# Calculated density, mean nearest-neighbour distance and maximum zone-centre phonon frequency without LO shift of elemental crystals

Calculations with optB88-vdW in CP2K 2026.2 yield the density, mean nearest-neighbour distance and maximum zone-centre phonon frequency without LO shift of the 12 elemental crystals in the table.

\begin{tabular}{lrrrr}
\hline
crystal & structure & density (g/cm³) & mean nearest-neighbour distance (Å) & max. phonon at Γ, no LO shift (cm⁻¹) \\
\hline
Re & hcp & 20.719 & 2.75 & 111.4 \\
Au & hcp & 18.193 & 2.91 & 136.1 \\
Zr & hcp & 6.469 & 3.20 & 158.9 \\
Ta & hcp & 16.096 & 2.89 & 184.1 \\
Ti & hcp & 4.640 & 2.87 & 192.7 \\
Os & hcp & 22.162 & 2.69 & 217.2 \\
Ru & hcp & 12.126 & 2.67 & 254.2 \\
Al & hcp & 2.652 & 2.86 & 257.2 \\
Ge & diamond & 4.961 & 2.51 & 263.9 \\
Si & diamond & 2.289 & 2.37 & 508.0 \\
C & diamond & 3.476 & 1.55 & 1286.0 \\
C & Fmmm & 2.263 & 1.42 & 1554.0 \\
\hline
\end{tabular}

On the whole, the maximum zone-centre phonon frequency without LO shift falls as the mean nearest-neighbour distance rises, though not in every case. An exception is Ta: its mean nearest-neighbour distance is larger than that of Re (2.89 Å against 2.75 Å), yet its maximum zone-centre phonon frequency without LO shift is higher (184.1 cm⁻¹ against 111.4 cm⁻¹). Of the crystals listed, Zr has the largest mean nearest-neighbour distance, at 3.20 Å, and C (Fmmm) the smallest mean nearest-neighbour distance, at 1.42 Å.